### A data brief on crystals that contain cobalt: density, maximum atomic spin moment and volume per atom

This brief collects calculated values of density, maximum atomic spin moment and volume per atom for 17 crystals that contain cobalt. All calculations were done with PBEsol in Quantum ESPRESSO.

| crystal | structure | density (g/cm³) | max. spin moment of an atom (μB) | volume per atom (Å³) |
|---|---|---|---|---|
| V2FeCo5N2 | Fmmm | 7.86 | 1.55 | 10.15 |
| TiCo3N | Pm-3m | 7.67 | 0.85 | 10.34 |
| FeCo3Si4 | R3 | 6.76 | 0.35 | 10.60 |
| FeCoNi2 | F-43m | 9.02 | 2.66 | 10.69 |
| MnFe3Co2 | P4/mmm | 8.65 | 2.75 | 10.89 |
| Fe2Co | Fmmm | 8.58 | 2.52 | 11.00 |
| MnAlCo2 | I4/mmm | 7.47 | 2.58 | 11.10 |
| AlFeCo2 | Cmcm | 7.47 | 2.77 | 11.15 |
| CoNiRu | Cm | 10.54 | 1.55 | 11.48 |
| MnAl4Co2Ni | Pmmm | 6.09 | 1.24 | 11.57 |
| Fe2CoPd | P4/mmm | 9.49 | 2.83 | 12.12 |
| MnCoNiPt | Imma | 12.57 | 3.01 | 12.14 |
| CoNiPtRu | Pmmm | 13.87 | 1.54 | 12.38 |
| MnCoAs | P4/nmm | 8.28 | 2.92 | 12.62 |
| CoPdGe2 | Pmm2 | 9.32 | 0.27 | 13.84 |
| CdCoSe2 | Cm | 5.90 | 1.86 | 23.15 |
| CoCl3 | ReO3 type | 2.90 | 1.80 | 23.64 |

Across these entries, the maximum atomic spin moment and the volume per atom vary without an evident pattern between them.